What follows is a table of 8 crystals that contain lithium. The formation energy and mean nearest-neighbour distance in it were calculated at the PBE level with VASP 6.6.1.

\begin{tabular}{lrr}
\hline
crystal & formation energy (eV/atom) & mean nearest-neighbour distance (Å) \\
\hline
Na2LiSc3S6 (P2/m) & -1.57 & 2.556 \\
LiAgF2 (Pmn2\_1) & -1.94 & 1.985 \\
Li2CO3 (P6\_3/mcm) & -1.87 & 1.587 \\
Li3Ag2BrCl4 (R3m) & -1.28 & 2.446 \\
LiAg2 (cubic Laves) & -0.10 & 2.919 \\
LiMgP (P4/nmm) & -0.65 & 2.515 \\
Li4ICl3 (Pm-3m) & -1.64 & 2.715 \\
LiBiSe2 (R-3m) & -0.73 & 2.880 \\
\hline
\end{tabular}

There is a general tendency for the mean nearest-neighbour distance to be larger when the formation energy is higher, but it is a tendency, not a strict rule. Li3Ag2BrCl4 and Li4ICl3 go against the trend. The formation energy is higher for Li3Ag2BrCl4 (-1.28 eV/atom versus -1.64 eV/atom), but the mean nearest-neighbour distance of Li3Ag2BrCl4 (2.446 Å) is smaller than that of Li4ICl3 (2.715 Å). The largest mean nearest-neighbour distance in the table belongs to LiAg2 (2.919 Å). The smallest belongs to Li2CO3 (1.587 Å).